This table holds calculated minimum direct gap, electron affinity and ionisation energy for 6 films that contain mercury. The method is r2SCAN+D3(BJ), and the program is VASP 6.6.1. The geometries come from an earlier relaxation with PBEsol, not from the method used for the values.

| crystal | crystal structure | film | minimum direct gap (eV) | electron affinity (eV) | ionisation energy (eV) |
|---|---|---|---|---|---|
| CdHgTeS(11-20) | P3m1 | 6.6 Å | 1.664 | 4.10 | 5.762 |
| ZnHg4Se5(11-20) | R3m | 4.3 Å | 1.589 | 4.02 | 5.610 |
| Cd2HgSeS2(11-20) | P3m1 | 8.4 Å | 1.577 | 4.37 | 5.946 |
| ZnHgSe2(10-10) | P6_3mc | 10.8 Å | 0.814 | 4.69 | 5.502 |
| HgSe(110) | zinc blende | 8.8 Å | 0.794 | 4.70 | 5.490 |
| Hg2TeSe(010) | Pmc2_1 | 7.7 Å | 0.639 | 4.44 | 5.082 |

The ionisation energy ranges from 5.082 eV for Hg2TeSe(010) up to 5.946 eV for Cd2HgSeS2(11-20). Crystals with a larger minimum direct gap mostly have a higher ionisation energy too. Cd2HgSeS2(11-20) and CdHgTeS(11-20) are one counterexample. The minimum direct gap of CdHgTeS(11-20) (1.664 eV) is larger than that of Cd2HgSeS2(11-20) (1.577 eV), but the ionisation energy of CdHgTeS(11-20) (5.762 eV) is lower than that of Cd2HgSeS2(11-20) (5.946 eV).